### Crystals of space group Pmm2 and their volume per atom and formation energy

We calculated volume per atom and formation energy for 8 crystals of space group Pmm2 with rev-vdW-DF2, using VASP, and put the results in the table below.

```
crystal    volume per atom (Å³)  formation energy (eV/atom)
AlGaB2As4                 18.84                      0.4562
MnBiSO2                   14.43                     -0.9853
Ga2TeI2O                  25.41                     -0.6472
AlIrSb2O6                 12.07                     -1.4337
AlGaB2P4                  16.39                      0.2959
AlGaB2N4                  10.22                     -0.2859
ZnGeCS                    15.80                      0.0790
TiPbTeO2                  20.67                     -1.6027
```

As far as this table goes, volume per atom and formation energy look unrelated.